Using SIESTA, I obtained the densities of states near the Fermi level of 9 crystals that contain cadmium at the AM05 level. These calculated values are listed in the table. The structures used here had been relaxed with PBEsol in advance. Unlike the other columns, the mean atomic mass is not a result of the calculations but is fixed by the formula.

```
crystal            DOS within 0.2 eV of the Fermi level (states/eV per atom)  mean atomic mass (u)
Ti4AlCdC2 (P-6m2)                                                      0.510                    44
CaLaCd4 (F-43m)                                                        0.493                   105
CaCdSn (P-62m)                                                         0.135                    90
BaLaCd4 (F-43m)                                                        0.677                   121
CdCuSi (Fmmm)                                                          0.321                    68
Cd3TeSe2 (P-3m1)                                                       0.222                   104
CdCuAg (Imma)                                                          0.338                    95
CaCdPb (P-62m)                                                         0.200                   120
CdAuSi (Fmmm)                                                          0.368                   112
```

In this table I find no clear relation between the density of states near the Fermi level and the mean atomic mass. In this set, the density of states near the Fermi level is highest for BaLaCd4 and lowest for CaCdSn, at 0.677 states/eV per atom and 0.135 states/eV per atom respectively.